## Silicon-doped crystals that contain cobalt: maximum atomic spin moment and density of states near the Fermi level

The maximum atomic spin moment and density of states near the Fermi level of 7 silicon-doped crystals that contain cobalt were obtained from PBEsol calculations run in the unnamed code, and the results are tabulated here.

| crystal | crystal structure | defect | max. spin moment of an atom (μB) | DOS within 0.4 eV of the Fermi level (states/eV per atom) |
|---|---|---|---|---|
| MnGaCo2 | Heusler | Si-doped, cell of 32 atoms | 2.810 | 0.628 |
| Fe2CoGe | F-43m | Si-doped, cell of 32 atoms | 2.701 | 0.625 |
| Co | fcc | Si-doped, cell of 27 atoms | 1.661 | 1.135 |
| TaAlCo2 | Heusler | Si-doped, cell of 32 atoms | 0.998 | 0.587 |
| TiAlCo2 | Heusler | Si-doped, cell of 32 atoms | 0.648 | 0.575 |
| Al4CoNi3 | Im-3m | Si-doped, cell of 32 atoms | 0.415 | 0.539 |
| GaCo | CsCl type | Si-doped, cell of 32 atoms | 0.181 | 0.608 |

The largest maximum atomic spin moment in the table, 2.810 μB, was found for Si-doped MnGaCo2. The smallest, 0.181 μB, was found for Si-doped GaCo. The maximum atomic spin moment tended to follow the density of states near the Fermi level. Crystals whose density of states near the Fermi level was higher generally showed a larger maximum atomic spin moment. Si-doped GaCo and Si-doped TiAlCo2 went against this. With a density of states near the Fermi level of 0.608 states/eV per atom, Si-doped GaCo exceeded Si-doped TiAlCo2, at 0.575 states/eV per atom, yet the maximum atomic spin moment of Si-doped GaCo was 0.181 μB and thus smaller than the 0.648 μB of Si-doped TiAlCo2. A mean maximum atomic spin moment of 0.687 μB was found for the 3 crystals that contain aluminium, compared with 1.838 μB for the remaining ones.